## Computed density of states near the Fermi level, volume per atom and lattice parameter c of crystals of space group P4/nmm

Below are density of states near the Fermi level, volume per atom and lattice parameter c of 7 crystals of space group P4/nmm. They come from optPBE-vdW calculations run in VASP 6.6.1.

| crystal | DOS within 0.2 eV of the Fermi level (states/eV per atom) | volume per atom (Å³) | c (Å) |
|---|---|---|---|
| TiCuMo | 0.55 | 14.9 | 8.89 |
| TiCuW | 0.53 | 15.0 | 8.91 |
| TiNbCu | 0.93 | 15.8 | 9.03 |
| La2PN | 0.12 | 24.5 | 9.04 |
| TiTaCu | 0.97 | 15.9 | 9.09 |
| La2AsN | 0.11 | 25.3 | 9.17 |
| La2BiN | 0.11 | 28.1 | 9.56 |

Where the lattice parameter c is larger, the volume per atom is usually larger too. TiTaCu and La2PN go against the tendency. The lattice parameter c is larger for TiTaCu, at 9.09 Å against 9.04 Å. Its volume per atom is still smaller, at 15.9 Å³ against 24.5 Å³.

A similar lattice parameter c does not mean a similar volume per atom. TiNbCu and La2PN have 9.03 Å and 9.04 Å, but 15.8 Å³ and 24.5 Å³. The largest volume per atom belongs to La2BiN. The smallest belongs to TiCuMo.